Change in volume per atom, distance to the site's neighbours and substitution energy of point defects in crystals that contain oxygen

We collect here the change in volume per atom, distance to the site's neighbours and substitution energy of 6 point defects in crystals that contain oxygen. r2SCAN+rVV10 calculations in the unnamed code provide every value.

<table>
<tr><th>crystal</th><th>crystal structure</th><th>defect</th><th>change in volume (%)</th><th>mean distance to neighbours (Å)</th><th>substitution energy (eV)</th></tr>
<tr><td>AlAgO2</td><td>P6_3/mmc</td><td>Pb-doped, cell of 32 atoms</td><td>1.9</td><td>2.293</td><td>0.5</td></tr>
<tr><td>Bi2SeO2</td><td>I4/mmm</td><td>Ta-doped, cell of 25 atoms</td><td>3.9</td><td>1.940</td><td>-2.2</td></tr>
<tr><td>ZnO</td><td>zinc blende</td><td>Pt-doped, cell of 32 atoms</td><td>1.7</td><td>2.166</td><td>5.8</td></tr>
<tr><td>MoO3</td><td>P2_1/c</td><td>Ir-doped, cell of 32 atoms</td><td>-2.2</td><td>1.868</td><td>6.7</td></tr>
<tr><td>LaYAl2O6</td><td>R32</td><td>Si-doped, cell of 40 atoms</td><td>-0.9</td><td>1.796</td><td>3.9</td></tr>
<tr><td>CoH2O2</td><td>C2/m</td><td>Ag-doped, cell of 30 atoms</td><td>3.8</td><td>2.416</td><td>2.3</td></tr>
</table>

The substitution energy and the change in volume per atom mostly move in opposite directions in this table. Compare Pt-doped ZnO with Si-doped LaYAl2O6: the substitution energy of Pt-doped ZnO, 5.8 eV, exceeds that of Si-doped LaYAl2O6, 3.9 eV, yet the change in volume per atom of Pt-doped ZnO, 1.7 %, is larger than the -0.9 % of Si-doped LaYAl2O6. Ir-doped MoO3 has the highest substitution energy in the table, 6.7 eV, and Ta-doped Bi2SeO2 the lowest, -2.2 eV.

All defects here are neutral. Their energies assume that atoms are exchanged with the pure elements.